### The effective electron mass, minimum direct gap and maximum zone-centre phonon frequency without LO shift of crystals that contain copper

In the table below are the effective electron mass, minimum direct gap and maximum zone-centre phonon frequency without LO shift of 12 crystals that contain copper. These values were not taken from elsewhere but calculated by us with PBEsol in VASP 6.6.1. These results leave open whether every one of the crystals can be produced, since some of them exist only as calculated structures.

```
crystal      structure  electron mass (mₑ)  minimum direct gap (eV)  max. phonon at Γ, no LO shift (cm⁻¹)
CuCSN              R3m               1.367                      2.4                               2190.61
CuH           wurtzite               0.438                      1.4                               1193.78
Cu4BrN           P-43m               0.447                      0.9                                694.94
CuAgBi2O4        P-6m2               0.404                      1.2                                669.46
Ba2CuIO2          R-3m               0.846                      2.2                                643.04
Cu2PbO2       I4_1/amd               0.340                      1.0                                602.24
ZnCu2SiSeS3         Cm               0.174                      1.0                                484.31
GaCuSiSe4          I-4               0.176                      1.4                                407.82
GaInCu2S4          I-4               0.080                      0.4                                338.26
CuSbS2            P3m1               0.219                      0.4                                323.28
K2ScCuI6         Fm-3m               0.511                      1.7                                194.28
Cu3AgBr4         P-43m               0.112                      0.4                                169.41
```

There is a general tendency for the effective electron mass to be larger where the minimum direct gap is larger, even if not every crystal follows it. Against this trend, GaCuSiSe4 combines a larger minimum direct gap than Cu4BrN (1.4 eV versus 0.9 eV) with an effective electron mass that is smaller (0.176 mₑ versus 0.447 mₑ).